Minimum optical phonon frequency, elastic constant C33 and volume per atom of crystals that contain carbon

The table below lists the minimum optical phonon frequency, elastic constant C33 and volume per atom of 18 crystals that contain carbon, as calculated with MACE-MPA-0 in MACE 0.3.16. It should be kept in mind that the mean atomic mass is determined by the formula, not by the calculations.

```
crystal,min. optical phonon at Γ (cm⁻¹),C33 (GPa),mean atomic mass (u),volume per atom (Å³)
YNbC2 (R-3m),131.40,346.1,51.5,13.364
Si3GeSn2C4 (R3m),58.78,260.8,44.2,14.855
Ti3Nb2C2N3 (R3m),77.37,430.1,39.5,10.324
Nb2VCN2 (P-6m2),101.74,526.8,46.1,10.449
Ge11C (P3m1),37.37,128.9,67.6,21.587
VGaC2 (R3m),127.58,279.0,36.2,12.049
NbVC (P3m1),166.39,362.7,52.0,12.587
Ni8CN (P4/mmm),68.89,373.0,49.6,10.108
HfNb2SiC2 (P3m1),91.59,267.5,69.4,13.667
HfAlCN (R3m),164.22,470.8,57.9,10.838
Si4Ge2SnC3 (P3m1),19.12,133.4,41.2,14.862
HfTa3P2C2 (P3m1),49.47,375.2,100.9,13.820
NaTi2AsC (P4mm),112.77,89.4,41.1,19.899
PtSiSnC (P3m1),21.04,286.6,88.5,16.861
NbVCN (P3m1),162.72,516.5,42.5,10.116
TiTa2SiC2 (P-3m1),40.39,257.7,77.0,12.707
VWCN (P3m1),146.88,630.2,65.2,9.607
Ta2Si3C5 (P3m1),27.30,363.2,50.6,11.942
```

A higher elastic constant C33 is, for the most part, accompanied by a smaller volume per atom. HfTa3P2C2 departs from this tendency. Its elastic constant C33 is higher than that of VGaC2 (375.2 GPa against 279.0 GPa), yet its volume per atom is larger (13.820 Å³ against 12.049 Å³). The elastic constant C33 ranges from 89.4 GPa for NaTi2AsC to 630.2 GPa for VWCN. Calculations such as these do not indicate whether all of the crystals can be made. Certain of them exist solely on paper.